## Crystals of space group Amm2: calculated mean nearest-neighbour distance and effective hole mass

For this part of the work we calculated the mean nearest-neighbour distance and effective hole mass of 11 crystals of space group Amm2, using r2SCAN as implemented in VASP 6.6.1, and the results are collected in the table below. The mean atomic mass depends only on the formula, so it is not an outcome of the calculations.

```json
[
  {"crystal": "Mg2CdHgSeS3", "mean nearest-neighbour distance (Å)": 2.495, "hole mass (mₑ)": 0.468, "mean atomic mass (u)": 67.1},
  {"crystal": "AlGaB2N4", "mean nearest-neighbour distance (Å)": 1.696, "hole mass (mₑ)": 0.618, "mean atomic mass (u)": 21.8},
  {"crystal": "BaCaTi2O6", "mean nearest-neighbour distance (Å)": 2.039, "hole mass (mₑ)": 1.290, "mean atomic mass (u)": 36.9},
  {"crystal": "PbTiO3", "mean nearest-neighbour distance (Å)": 1.989, "hole mass (mₑ)": 0.495, "mean atomic mass (u)": 60.6},
  {"crystal": "Sc3Al2BN6", "mean nearest-neighbour distance (Å)": 1.850, "hole mass (mₑ)": 0.409, "mean atomic mass (u)": 23.6},
  {"crystal": "PbP2H5CI3", "mean nearest-neighbour distance (Å)": 1.894, "hole mass (mₑ)": 0.736, "mean atomic mass (u)": 55.6},
  {"crystal": "Al4Sb3As", "mean nearest-neighbour distance (Å)": 2.577, "hole mass (mₑ)": 0.216, "mean atomic mass (u)": 68.5},
  {"crystal": "CaTiO3", "mean nearest-neighbour distance (Å)": 1.989, "hole mass (mₑ)": 1.258, "mean atomic mass (u)": 27.2},
  {"crystal": "ZrHf6SnO16", "mean nearest-neighbour distance (Å)": 2.036, "hole mass (mₑ)": 1.491, "mean atomic mass (u)": 64.0},
  {"crystal": "K6SbPTe8", "mean nearest-neighbour distance (Å)": 2.933, "hole mass (mₑ)": 1.046, "mean atomic mass (u)": 88.0},
  {"crystal": "In12FeOs3", "mean nearest-neighbour distance (Å)": 2.651, "hole mass (mₑ)": 0.747, "mean atomic mass (u)": 125.3}
]
```

- The largest effective hole mass in the table belongs to ZrHf6SnO16 (1.491 mₑ), and the smallest to Al4Sb3As (0.216 mₑ).
- Within this set, the mean nearest-neighbour distance does not follow the effective hole mass in any recognisable way.
- Taking the mean effective hole mass separately, we obtain 1.133 mₑ for the 4 crystals that contain oxygen and 0.606 mₑ for all others.
- PbP2H5CI3 and In12FeOs3 have almost the same effective hole mass (0.736 mₑ and 0.747 mₑ), yet their mean nearest-neighbour distance differs clearly, at 1.894 Å and 2.651 Å.